Results for crystals that contain cobalt: density of states near the Fermi level and net spin moment per atom

Calculations with HSE06 in the unnamed code yield the density of states near the Fermi level and net spin moment per atom for 6 crystals that contain cobalt. These values make up the table. Before these calculations, the structures were relaxed with PBEsol. Unlike the other columns, the mean atomic mass requires no calculation beyond the formula.

| crystal | structure | DOS within 0.2 eV of the Fermi level (states/eV per atom) | mean atomic mass (u) | net moment per atom (μB) |
|---|---|---|---|---|
| FeCo | CsCl type | 0.160 | 57.39 | 2.5 |
| Fe3Co2 | I4/mmm | 0.182 | 57.08 | 2.5 |
| CoCu | CsCl type | 0.408 | 61.24 | 1.1 |
| CoW | CsCl type | 0.432 | 121.39 | 1.2 |
| CoAg | R-3m | 0.490 | 83.40 | 1.0 |
| CoIr2Ru | Cm | 0.515 | 136.11 | 0.8 |

Among these crystals, CoIr2Ru reaches the highest density of states near the Fermi level. The crystal with the lowest density of states near the Fermi level is FeCo. The density of states near the Fermi level and the net spin moment per atom broadly run in opposite directions. The tendency does not hold for CoW and CoCu. Although the density of states near the Fermi level is higher for CoW, at 0.432 states/eV per atom compared with 0.408 states/eV per atom, its net spin moment per atom of 1.2 μB is larger than the 1.1 μB of CoCu.